Properties of crystals of space group P6_3/mmc: densities of states near the Fermi level

Using GPAW 26.7.0, the densities of states near the Fermi level of 8 crystals of space group P6_3/mmc were calculated with PBE. The results are tabulated below. The crystal structures had been relaxed beforehand with PBEsol. The mean atomic mass is derived from the chemical formula rather than from the calculations.

```
crystal,DOS within 0.2 eV of the Fermi level (states/eV per atom),mean atomic mass (u)
Mo3Sn,0.63,102
CuSiB,0.15,34
HfZn3,0.41,94
Rh3W,0.74,123
AgSiB,0.14,49
AuSiB,0.15,79
ScTe,0.53,86
TaPbTe3,0.58,154
```

The density of states near the Fermi level ranges from 0.14 states/eV per atom for AgSiB to 0.74 states/eV per atom for Rh3W. Where the density of states near the Fermi level is higher, the mean atomic mass is usually higher too. An exception is seen for Mo3Sn and TaPbTe3: Mo3Sn has the higher density of states near the Fermi level of the two (0.63 states/eV per atom against 0.58 states/eV per atom), yet its mean atomic mass is lower (102 u against 154 u). No monotonic trend in density of states near the Fermi level is found down the group in the series CuSiB 0.15 states/eV per atom, AgSiB 0.14 states/eV per atom, AuSiB 0.15 states/eV per atom, in which only one element is varied.